Calculated values, r2SCAN in VASP: band gap, formation energy and density for 17 crystals that contain lanthanum, one row per crystal.

| crystal | structure | band gap (eV) | formation energy (eV/atom) | density (g/cm³) |
|---|---|---|---|---|
| ThLaW2B8 | Amm2 | 0.0 | -0.524 | 10.0 |
| La2Pt2SiGe | Pmm2 | 0.0 | -1.246 | 9.4 |
| LaInAu2O4 | C2/m | 1.8 | -1.751 | 8.6 |
| LaAlAu | P6_3/mmc | 0.0 | -0.770 | 8.2 |
| La2In8Co | P4/mmm | 0.0 | -0.432 | 7.7 |
| Ba2LaTaCu2O8 | P4/mmm | 0.0 | -2.687 | 7.4 |
| La2TiPbO6 | P4/mmm | 0.0 | -2.609 | 7.2 |
| LaInAg2Se2O2 | P4mm | 0.0 | -1.451 | 7.2 |
| La3TaO7 | Cmcm | 3.9 | -3.707 | 7.1 |
| LaTaTe4 | Cmc2_1 | 0.0 | -0.785 | 6.9 |
| Ba2LaCu3O7 | Pmmm | 0.0 | -2.065 | 6.6 |
| SrLaZr2O6 | I-42m | 0.0 | -3.555 | 6.0 |
| LaY5Al2O12 | Cm | 5.0 | -3.776 | 5.1 |
| LaSi2 | I4_1/amd | 0.0 | -0.711 | 5.0 |
| LaYSc2O6 | P-3m1 | 3.7 | -3.818 | 4.8 |
| KLaAs | Imm2 | 0.0 | -0.758 | 4.4 |
| LaMg2 | Immm | 0.0 | -0.084 | 3.7 |

I checked whether the density tracks the band gap, and in this set it does not in any clear way. The density runs from 3.7 g/cm³ for LaMg2 up to 10.0 g/cm³ for ThLaW2B8.

These calculations don't tell me whether all of these crystals can actually be made. Some exist only on paper.